Crystals of three elements compared by mean nearest-neighbour distances

Below are mean nearest-neighbour distances of 9 crystals of three elements. None of the values is measured. They were computed in VASP with PBEsol. The mean atomic mass column needs no calculation. The formula alone fixes it.

| crystal | structure | mean nearest-neighbour distance (Å) | mean atomic mass (u) |
|---|---|---|---|
| NaLi5As2 | P3m1 | 2.588 | 25.9 |
| Al3SbP2 | I-4m2 | 2.437 | 44.1 |
| ZrNb5N6 | R32 | 2.182 | 53.3 |
| Hg2GeSe4 | I-4 | 2.472 | 112.8 |
| TaTeS | F-43m | 2.570 | 113.5 |
| HgCdSe2 | P-4m2 | 2.645 | 117.7 |
| Sr5AlHg4 | P4/mmm | 3.385 | 126.7 |
| Hg4TeSe3 | Cmmm | 2.856 | 145.9 |
| CdHg3Te4 | P-4m2 | 2.819 | 153.1 |

- Sorting by mean nearest-neighbour distance roughly sorts by mean atomic mass too. The crystals with a larger mean nearest-neighbour distance mostly show a higher mean atomic mass.
- NaLi5As2 and ZrNb5N6 form an exception. NaLi5As2 has a larger mean nearest-neighbour distance (2.588 Å against 2.182 Å). Its mean atomic mass is lower all the same (25.9 u against 53.3 u).
- Compare NaLi5As2 and TaTeS. Their mean nearest-neighbour distances are 2.588 Å and 2.570 Å, nearly equal. Their mean atomic masses are 25.9 u and 113.5 u, clearly apart.
- At the top of the mean nearest-neighbour distance range is Sr5AlHg4, with 3.385 Å. At the bottom is ZrNb5N6, with 2.182 Å.